Calculated with PBEsol in GPAW, the outward shift of the neighbours and maximum shift of a host atom of 18 aluminium vacancies are set out below.

| crystal | crystal structure | defect | mean outward shift of neighbours (Å) | max. shift of a host atom (Å) |
|---|---|---|---|---|
| AlP | wurtzite | Al vacancy, cell of 35 atoms | −0.09 | 0.089 |
| Al | hcp | Al vacancy, cell of 47 atoms | −0.04 | 0.049 |
| Al6As5P | Pm | Al vacancy (site 2 of 6), cell of 23 atoms | −0.09 | 0.237 |
| Al2AsP | P3m1 | Al vacancy (next to 1 As and 3 P), cell of 35 atoms | −0.12 | 0.357 |
| AlGa5As6 | P3m1 | Al vacancy, cell of 47 atoms | −0.24 | 0.345 |
| Zr2Al | I4/mcm | Al vacancy, −0.8% biaxial strain in the (001) plane, cell of 23 atoms | −0.01 | 0.041 |
| AlIn2As3 | P3m1 | Al vacancy, cell of 23 atoms | −0.25 | 0.643 |
| Al3BAs4 | R3m | Al vacancy (site 3 of 3), cell of 31 atoms | −0.28 | 0.288 |
| Ti3Al | P6_3/mmc | Al vacancy, cell of 23 atoms | 0.02 | 0.021 |
| Na3AlGeSe | Ima2 | Al vacancy, cell of 23 atoms | −0.09 | 1.018 |
| Al3As2P | P3m1 | Al vacancy (next to 3 As and 1 P), cell of 23 atoms | −0.16 | 0.174 |
| AlGaInAs3 | P3m1 | Al vacancy, cell of 23 atoms | −0.22 | 0.343 |
| ScAl3C3 | P6_3/mmc | Al vacancy (3-fold site), cell of 41 atoms | 0.00 | 0.120 |
| Al2SbP | P-4m2 | Al vacancy, cell of 31 atoms | −0.26 | 0.530 |
| Al2Se3 | Cc | Al vacancy (site 2 of 2), cell of 29 atoms | −0.24 | 1.357 |
| GaAlAs2 | P3m1 | Al vacancy (site 3 of 3), cell of 35 atoms | −0.28 | 0.330 |
| TiAlGa | I4_1md | Al vacancy (next to 2 Al, 4 Ga and 6 Ti), cell of 23 atoms | −0.04 | 0.098 |
| Al10WMo | P312 | Al vacancy (site 2 of 5), cell of 35 atoms | −0.04 | 0.133 |

For the 8 crystals that contain arsenic, the outward shift of the neighbours averages −0.21 Å. The remaining entries average −0.08 Å. There is a general tendency for a larger outward shift of the neighbours to be accompanied by a smaller maximum shift of a host atom. The tendency does not hold for the Al vacancy in Na3AlGeSe and the Al vacancy in Al3BAs4. Here the crystal with the larger outward shift of the neighbours, the Al vacancy in Na3AlGeSe (−0.09 Å against −0.28 Å), has the larger maximum shift of a host atom (1.018 Å against 0.288 Å).